### Table of maximum gap near the Fermi level and maximum atomic spin moment for point defects in crystals that contain scandium

For 11 point defects in crystals that contain scandium, the maximum gap near the Fermi level and maximum atomic spin moment were calculated with LAK using VASP 6.6.1, and the results are collected in the table below. Structural relaxation was carried out separately, using PBEsol, before the properties were calculated.

| crystal | crystal structure | defect | max. gap near the Fermi level (eV) | max. spin moment of an atom (μB) |
|---|---|---|---|---|
| ScInO3 | R3c | Zn-doped, cell of 40 atoms | 3.66 | 0.11 |
| ScAl4InN6 | Cm | Pb-doped, cell of 36 atoms | 2.12 | 0.16 |
| ScInCdO4 | R3m | Cl-doped, cell of 28 atoms | 1.76 | 0.17 |
| Sc2InN3 | C2/m | 25% Pb | 1.03 | 0.18 |
| Y3ScAl4In4N12 | P3m1 | C-doped, cell of 24 atoms | 1.72 | 0.26 |
| NaScO2 | R-3m | Sc vacancy, cell of 27 atoms | 4.78 | 0.37 |
| ScAl3O6 | R3 | Al vacancy (site 2 of 3), cell of 39 atoms | 5.31 | 0.40 |
| ScAlO3 | R3c | Al vacancy, cell of 39 atoms | 4.88 | 0.44 |
| ScAl2InO6 | R3 | In vacancy, cell of 39 atoms | 3.93 | 0.54 |
| ScGaO3 | C2/m | 16.7% N | 1.73 | 0.59 |
| ScInCu2O4 | R-3m | Cu-on-In antisite, cell of 32 atoms | 1.07 | 0.84 |

The Al vacancy in ScAl3O6 tops the table for maximum gap near the Fermi level with 5.31 eV, while Sc2InN3 with 25% Pb comes last with 1.03 eV. Within this set, knowing the maximum gap near the Fermi level of a crystal says little about its maximum atomic spin moment. C-doped Y3ScAl4In4N12 and ScGaO3 with 16.7% N have almost the same maximum gap near the Fermi level (1.72 eV and 1.73 eV) but clearly different values of maximum atomic spin moment (0.26 μB and 0.59 μB).